In the table that follows, 15 point defects in crystals that contain aluminium are listed together with their distance to the site's neighbours and substitution energy, as calculated with PBEsol in VASP.

```
crystal     crystal structure                      defect  mean distance to neighbours (Å)  substitution energy (eV)
AlN               zinc blende  Mg-doped, cell of 32 atoms                            2.039                     3.440
BaAl2Sb2O7                R32  Ga-doped, cell of 48 atoms                            1.837                     2.920
Al3InO6                    R3  Si-doped, cell of 40 atoms                            1.844                     2.898
AlP                  wurtzite  Si-doped, cell of 36 atoms                            2.424                     2.633
AlGa3PN3                 P3m1   C-doped, cell of 32 atoms                            1.945                     1.956
Al2Ga2PN3                P3m1  Si-doped, cell of 32 atoms                            2.338                     1.371
ScAlGa2N4               P-42m   Y-doped, cell of 32 atoms                            2.175                     0.982
Al2B3As5                  R3m   S-doped, cell of 30 atoms                            2.351                     0.940
MnAl12                   Im-3  Ge-doped, cell of 26 atoms                            2.779                     0.232
Al3Sb2P                  Imm2  As-doped, cell of 30 atoms                            2.486                     0.180
Ti3Al5                   Pmmm  Sn-doped, cell of 32 atoms                            2.874                     0.153
AlSb              zinc blende  In-doped, cell of 32 atoms                            2.796                     0.110
Al2Cu                    P2/m  Zn-doped, cell of 36 atoms                            2.701                     0.068
Al2CuS2O2                Imma  Cl-doped, cell of 28 atoms                            2.509                    -0.661
MnAl2Cu                P4/mmm  Ni-doped, cell of 32 atoms                            2.618                    -0.899
```

- The substitution energy and the distance to the site's neighbours are broadly related in the opposite sense, a higher substitution energy usually going with a smaller distance to the site's neighbours.
- The tendency does not hold for Sn-doped Ti3Al5 and Ni-doped MnAl2Cu. Here Sn-doped Ti3Al5 has the higher substitution energy (0.153 eV, against -0.899 eV for Ni-doped MnAl2Cu), but its distance to the site's neighbours, 2.874 Å, is larger than the 2.618 Å found for Ni-doped MnAl2Cu.
- The mean substitution energy is -0.497 eV among the 3 crystals that contain copper and 1.485 eV among the remaining ones.

The defect energies refer to neutral defects, with atoms exchanged with the pure elements.